Listed below are the surface energy and work function of 6 films that contain oxygen. The values were calculated with GPAW with local orbitals at the PBE level.

\begin{tabular}{lrrrr}
\hline
crystal & crystal structure & film & surface energy (J/m²) & work function (eV) \\
\hline
TaPO(010) & P2\_1/c & 8.5 Å & 1.25 & 4.555 \\
GePbO4(010) & Cmmm & 3.4 Å & 1.19 & 5.682 \\
ZnO(110) & rock salt & 9.2 Å & 1.61 & 5.254 \\
TiNbO4(010) & Cmmm & 6.8 Å & 0.59 & 4.373 \\
Bi2SeO2(100) & I4/mmm & 5.9 Å & 0.91 & 4.008 \\
ZrSnO4(001) & I4\_1/amd & 6.9 Å & 1.82 & 6.699 \\
\hline
\end{tabular}

Crystals with a higher surface energy tend to show a larger work function as well. One counterexample is found in TaPO(010), whose surface energy is higher than that of GePbO4(010) (1.25 J/m² against 1.19 J/m²) while its work function is smaller (4.555 eV against 5.682 eV). The upper end of the surface energy range is occupied by ZrSnO4(001) (1.82 J/m²) and the lower end by TiNbO4(010) (0.59 J/m²).